Below are the formation energy and density of 8 crystals of space group Pmm2. All values were calculated with r2SCAN using VASP.

| crystal | formation energy (eV/atom) | density (g/cm³) |
|---|---|---|
| Au12Sn3Sb | 0.011 | 15.23 |
| NbW3C2N2 | -0.487 | 13.75 |
| Pd12Sn3Sb | -0.459 | 11.31 |
| Ag12Sn3Sb | 0.022 | 9.70 |
| Cu12Sn3Sb | 0.041 | 9.08 |
| Ti7CoCu8 | -0.097 | 6.82 |
| Ga3InSb4 | -0.221 | 5.54 |
| MgZnO2 | -2.276 | 4.27 |

None of the other crystals reaches the formation energy of Cu12Sn3Sb, which is 0.041 eV/atom, and none goes below that of MgZnO2, which is -2.276 eV/atom. As far as this table goes, the formation energy and the density look unrelated. For the 5 crystals that contain antimony, the formation energy comes to -0.121 eV/atom on average, against -0.953 eV/atom for the remaining ones.